VASP calculations at the PBEsol level gave the outward shift of the neighbours and maximum shift of a host atom of 9 point defects in crystals that contain nitrogen shown in the table.

```json
[
  {"crystal": "Zr2Hf3N5", "crystal structure": "R-3m", "defect": "N vacancy (site 3 of 3), cell of 29 atoms", "mean outward shift of neighbours (Å)": 0.049, "max. shift of a host atom (Å)": 0.06},
  {"crystal": "AlInSbN", "crystal structure": "P3m1", "defect": "N vacancy (next to 1 Al), cell of 31 atoms", "mean outward shift of neighbours (Å)": -0.623, "max. shift of a host atom (Å)": 0.62},
  {"crystal": "Al2Ga2InN5", "crystal structure": "R3m", "defect": "N vacancy (site 3 of 5), cell of 29 atoms", "mean outward shift of neighbours (Å)": -0.034, "max. shift of a host atom (Å)": 0.04},
  {"crystal": "ZrHf3N4", "crystal structure": "Cmmm", "defect": "Hf-on-Zr antisite, +0.75% biaxial strain in the (001) plane, cell of 32 atoms", "mean outward shift of neighbours (Å)": -0.035, "max. shift of a host atom (Å)": 0.04},
  {"crystal": "Cu2NF", "crystal structure": "P-4m2", "defect": "N vacancy, cell of 31 atoms", "mean outward shift of neighbours (Å)": -0.231, "max. shift of a host atom (Å)": 0.49},
  {"crystal": "Al2InN3", "crystal structure": "P3m1", "defect": "In vacancy (site 2 of 2), cell of 35 atoms", "mean outward shift of neighbours (Å)": 0.031, "max. shift of a host atom (Å)": 0.22},
  {"crystal": "Sc3In2N5", "crystal structure": "R-3m", "defect": "N vacancy (next to 6 Sc), cell of 29 atoms", "mean outward shift of neighbours (Å)": 0.100, "max. shift of a host atom (Å)": 0.10},
  {"crystal": "Ga2InN3", "crystal structure": "P3m1", "defect": "N vacancy (site 3 of 6), cell of 35 atoms", "mean outward shift of neighbours (Å)": -0.085, "max. shift of a host atom (Å)": 0.18},
  {"crystal": "Y3Al2InN6", "crystal structure": "P31m", "defect": "Al vacancy, cell of 35 atoms", "mean outward shift of neighbours (Å)": 0.381, "max. shift of a host atom (Å)": 0.54}
]
```

No clear relation between the maximum shift of a host atom and the outward shift of the neighbours can be seen in this table.